We ran r2SCAN calculations in VASP for 6 oxygen interstitials and report their defect formation energy, gap between filled and empty levels and maximum shift of a host atom in the following table.

| crystal | crystal structure | defect | defect formation energy (eV) | gap between filled and empty levels (eV) | max. shift of a host atom (Å) |
|---|---|---|---|---|---|
| Sc3Al3WO12 | R3 | O interstitial, cell of 39 atoms | 2.51 | 0.0 | 0.4 |
| NaLi3S2 | Fd-3m | O interstitial, cell of 25 atoms | 0.60 | 0.0 | 0.5 |
| ZnCdTe2 | P-4m2 | O interstitial, cell of 33 atoms | -0.44 | 1.4 | 0.6 |
| SnO2 | I4_1/amd | O interstitial, cell of 31 atoms | 4.90 | 1.8 | 0.6 |
| MgAlInO4 | Imma | O interstitial, cell of 29 atoms | 1.17 | 3.3 | 0.8 |
| YScTa2O8 | P2 | O interstitial, cell of 25 atoms | 1.26 | 4.2 | 1.0 |

As a rule, the maximum shift of a host atom tends to be larger where the gap between filled and empty levels is larger.

Keep in mind that these are neutral defects, and that their energies assume atoms are exchanged with the pure elements.